**The maximum atomic spin moment and band gap on the k-point mesh of crystals of space group Pnma**

Below you will find 12 crystals of space group Pnma. Their maximum atomic spin moment and band gap on the k-point mesh were calculated with r2SCAN, and VASP was the program used. These calculations start from structures that had already been relaxed with PBE+U. Gaps under 0.1 eV are given as zero.

```
crystal   max. spin moment of an atom (μB)  gap on the k-point mesh (eV)
Mg2CoO3F                              2.92                          1.21
LiCoCuO2                              2.57                          0.73
CsVO2F2                               0.00                          3.63
MnCuAsO4                              4.55                          0.00
CoIO4                                 2.79                          0.69
NaCoSiO4                              3.03                          1.01
MnZnGeO4                              4.57                          1.00
VWO5                                  0.70                          0.00
CrAgAuO4                              0.00                          1.54
CsMnAsO4                              4.49                          2.11
VCdO3                                 1.02                          0.86
SrCoGeO4                              2.69                          1.82
```

A first guess might be that band gap on the k-point mesh and maximum atomic spin moment go together, but in this table they show no clear relation.